**Calculated band gaps of crystals of three elements**

Below are 13 crystals of three elements with their band gaps. The values come from PBE calculations run in CP2K. Relaxation of the structures was done earlier, using r2SCAN. The mean atomic mass is not a calculated result. It follows from the chemical formula.

```
crystal,structure,mean atomic mass (u),band gap (eV)
Lu2Ga8Cu,P4/mmm,88,0.0
Ta2VC3,C2/c,75,0.0
Zr5C2N3,C2/m,52,0.0
In2Ag9Au,Cmmm,116,0.0
Zr3HfSe8,P1,90,0.4
TaCuN2,R-3m,68,0.6
AlBiO3,R-3c,57,2.4
HfTiO4,P2_1,48,2.5
V2Zn3O8,Cmce,33,2.7
MgTi2O5,Cmcm,25,2.8
K3NbO8,I-42m,28,2.9
Sc2Ti2O7,C2/m,27,3.7
Ti2GeO6,C222,29,3.7
```

The 7 crystals that contain oxygen have a mean band gap of 3.0 eV. For the others, the mean is 0.2 eV. In most pairs of crystals, the one with the larger band gap has the lower mean atomic mass. Zr3HfSe8 and Zr5C2N3 go against this. Although Zr3HfSe8 has the larger band gap of the two (0.4 eV and 0.0 eV), its mean atomic mass of 90 u is higher than the 52 u of Zr5C2N3.